**Calculated minimum optical phonon frequency, elastic constant C11 and density of crystals of space group I4/mmm**

We calculated the minimum optical phonon frequency, elastic constant C11 and density of 10 crystals of space group I4/mmm with PBE, running GPAW, and the values are set out in the table below. No calculation was needed for the mean atomic mass, which was obtained from the formula of each crystal.

| crystal | mean atomic mass (u) | min. optical phonon at Γ (cm⁻¹) | C11 (GPa) | density (g/cm³) |
|---|---|---|---|---|
| NbMo2 | 94.94 | 189 | 407.89 | 9.58 |
| Nb2Mo | 93.92 | 183 | 330.11 | 9.08 |
| BaO2 | 56.44 | 134 | 126.93 | 5.44 |
| Ga3SbS4 | 57.40 | 59 | 102.21 | 4.69 |
| Sc2SeO2 | 40.18 | -31 | 226.29 | 4.45 |
| Sr4As2O | 73.76 | 28 | 101.18 | 4.37 |
| CsRb3I2Br2 | 100.37 | 26 | 22.57 | 3.30 |
| SrC2 | 37.21 | 183 | 83.11 | 3.21 |
| CsRb3H2Br2 | 68.89 | -57 | 25.44 | 2.89 |
| SrSi2 | 47.93 | 154 | 44.82 | 2.78 |

The highest elastic constant C11 in the table was that of NbMo2, 407.89 GPa, and the lowest was that of CsRb3I2Br2, 22.57 GPa. Crystals with a higher elastic constant C11 tended to have a higher density as well. One exception was SrSi2: its elastic constant C11 was higher than that of CsRb3I2Br2 (44.82 GPa against 22.57 GPa), yet its density, 2.78 g/cm³, was lower than the 3.30 g/cm³ of CsRb3I2Br2. Following common practice, imaginary phonon frequencies were entered in the table as negative values. A structure with one or more of them was regarded as unstable in that form.